Table: density, Young's modulus and mean nearest-neighbour distance of crystals of space group R-3m

This table gives calculated values of the density, Young's modulus and mean nearest-neighbour distance for 9 crystals of space group R-3m. All calculations were carried out with PET-OMAD-S in UPET.

```
crystal     density (g/cm³)  Young's modulus (GPa)  mean nearest-neighbour distance (Å)
Ca2SbI                 4.10                  39.24                                3.141
TlSbTe2                7.49                  45.15                                3.131
SrPb3Se2S2             7.04                  65.50                                3.004
Ca2AsI                 3.93                  47.95                                3.000
Ca2PCl                 2.48                  56.45                                2.847
CsInS2                 4.95                  54.38                                2.846
KLaO2                  4.85                 169.08                                2.555
P                      3.45                 168.01                                2.303
Lu2ZrB6                8.94                 375.77                                2.064
```

Lu2ZrB6 has the highest Young's modulus in the table, at 375.77 GPa, whereas the lowest Young's modulus belongs to Ca2SbI, at 39.24 GPa. There is a general tendency for the mean nearest-neighbour distance to fall as the Young's modulus rises: a higher Young's modulus mostly goes with a smaller mean nearest-neighbour distance. SrPb3Se2S2 and CsInS2 go against this tendency. The Young's modulus is higher for SrPb3Se2S2 (65.50 GPa) than for CsInS2 (54.38 GPa), whereas the mean nearest-neighbour distance of SrPb3Se2S2, 3.004 Å, is larger than that of CsInS2, 2.846 Å. The mean Young's modulus is 47.88 GPa among the 3 crystals that contain calcium and 146.31 GPa among the remainder.